The table below holds the mean nearest-neighbour distance, elastic constant C12, maximum zone-centre phonon frequency without LO shift and density of 14 crystals of space group P3m1, obtained from PET-OMat-S calculations performed in UPET.

| crystal | mean nearest-neighbour distance (Å) | C12 (GPa) | max. phonon at Γ, no LO shift (cm⁻¹) | density (g/cm³) |
|---|---|---|---|---|
| V8Al2C3N3 | 2.11 | 110 | 710 | 5.38 |
| EuSnN2 | 2.17 | 69 | 577 | 6.71 |
| AlInSbN | 2.17 | 58 | 642 | 5.19 |
| Ti3V5C4 | 2.18 | 285 | 677 | 5.32 |
| Zr2NbMo3N6 | 2.18 | 268 | 601 | 8.13 |
| AlGaBAs3 | 2.29 | 42 | 611 | 4.51 |
| Si5Pb | 2.41 | 39 | 468 | 4.12 |
| Co5Ni2Cu | 2.46 | 127 | 283 | 9.04 |
| Zn2Cd4Se3S3 | 2.51 | 40 | 299 | 4.88 |
| Al6Pt3Ir | 2.53 | 110 | 355 | 9.66 |
| TiAl3Cu | 2.59 | 56 | 356 | 3.84 |
| NaAsTeSe | 2.68 | 38 | 240 | 3.64 |
| LiInTe2 | 2.84 | 35 | 296 | 5.10 |
| Mg5In3 | 3.15 | 23 | 238 | 3.98 |

- In most cases, the density is higher where the elastic constant C12 is higher.
- TiAl3Cu departs from this trend: its elastic constant C12 of 56 GPa exceeds the 35 GPa of LiInTe2, yet its density of 3.84 g/cm³ is lower than the 5.10 g/cm³ of LiInTe2.
- Another counterexample involves Ti3V5C4 and Al6Pt3Ir. Although Ti3V5C4 has the higher elastic constant C12 of the two (285 GPa against 110 GPa), its density of 5.32 g/cm³ is lower than the value of 9.66 g/cm³ for Al6Pt3Ir.